Calculations with PBE+D3(BJ) in GPAW 26.7.0 gave degree of spin polarisation near the Fermi level, maximum atomic spin moment, mean nearest-neighbour distance and density of states near the Fermi level for 9 crystals of space group C2/m. The results are listed below.

| crystal | degree of spin polarisation (%) | max. spin moment of an atom (μB) | mean nearest-neighbour distance (Å) | DOS within 0.2 eV of the Fermi level (states/eV per atom) |
|---|---|---|---|---|
| MnCo2O6 | 34.2 | 2.658 | 1.882 | 0.741 |
| VPt2Te6 | 44.1 | 1.720 | 2.694 | 0.515 |
| VPt2Te2Se4 | 59.7 | 1.525 | 2.554 | 0.549 |
| VPtTe4 | 43.6 | 1.442 | 2.694 | 0.543 |
| VPt2Se6 | 65.8 | 1.416 | 2.516 | 0.464 |
| VPtSe4 | 61.2 | 1.262 | 2.509 | 0.404 |
| HfVSe4 | 70.8 | 1.184 | 2.554 | 0.483 |
| VPtS4 | 74.5 | 1.126 | 2.380 | 0.354 |
| Hf2VS6 | 94.1 | 0.981 | 2.454 | 0.477 |

The density of states near the Fermi level is highest for MnCo2O6 (0.741 states/eV per atom) and lowest for VPtS4 (0.354 states/eV per atom). Sorted by density of states near the Fermi level, the crystals show a mostly rising maximum atomic spin moment. A crystal with a higher density of states near the Fermi level usually has a larger maximum atomic spin moment. HfVSe4 and VPt2Se6 break the trend. The density of states near the Fermi level is higher for HfVSe4 (0.483 states/eV per atom) than for VPt2Se6 (0.464 states/eV per atom). The maximum atomic spin moment is smaller for HfVSe4 (1.184 μB) than for VPt2Se6 (1.416 μB). Series with one element moving down a group: VPtS4 0.354 states/eV per atom, VPtSe4 0.404 states/eV per atom, VPtTe4 0.543 states/eV per atom. The density of states near the Fermi level rises at each step.